Using GPAW at the PBE level, we calculated the maximum atomic spin moment and maximum gap near the Fermi level of 14 point defects in crystals that contain oxygen. The results are tabulated below. The crystal structures were relaxed beforehand with PBEsol.

```
crystal    crystal structure                                                               defect  max. spin moment of an atom (μB)  max. gap near the Fermi level (eV)
TiO2                I4_1/amd  In-doped, +2.4% biaxial strain in the (001) plane, cell of 24 atoms                             0.047                               3.545
LuH3O3                  P6_3                                           Zr-doped, cell of 28 atoms                             0.037                               2.767
ZnCdW2O8                  P2                                                              12.5% F                             0.555                               2.772
BaTi2PbO6               Pmm2                                                              16.7% N                             0.278                               0.857
TiSiO4                    P2                                           Sb-doped, cell of 36 atoms                             0.190                               1.923
BAsO4                    I-4                                           Ge-doped, cell of 30 atoms                             0.102                               4.372
Zr3HfO8                I-42m                                           Nb-doped, cell of 24 atoms                             0.710                               3.349
SiO2                P4_12_12                                            B-doped, cell of 24 atoms                             0.139                               5.479
HfTiO4                  P2_1                                                               25% Nb                             0.296                               2.717
Be4TeO7                F-43m                                         Te vacancy, cell of 47 atoms                             0.505                               1.054
ZrO2                  Pca2_1                                                               25% Nb                             0.625                               2.826
Hf2SiSnO8               Imm2                           Hf vacancy (site 2 of 2), cell of 23 atoms                             0.375                               2.176
YNbO4                   C2/c                                                              12.5% N                             0.253                               2.172
AlGaO3                   R-3                                         Ga vacancy, cell of 39 atoms                             0.281                               3.930
```

In terms of maximum atomic spin moment, the extremes are Nb-doped Zr3HfO8 (0.710 μB) and Zr-doped LuH3O3 (0.037 μB). Sorting by maximum atomic spin moment does not bring the maximum gap near the Fermi level into any recognisable order. A near-identical maximum atomic spin moment, 0.278 μB for BaTi2PbO6 with 16.7% N and 0.281 μB for the Ga vacancy in AlGaO3, does not bring a similar maximum gap near the Fermi level. The values are 0.857 eV and 3.930 eV. Averaged over the 3 crystals that contain hafnium, the maximum atomic spin moment is 0.460 μB. The remaining crystals average 0.274 μB.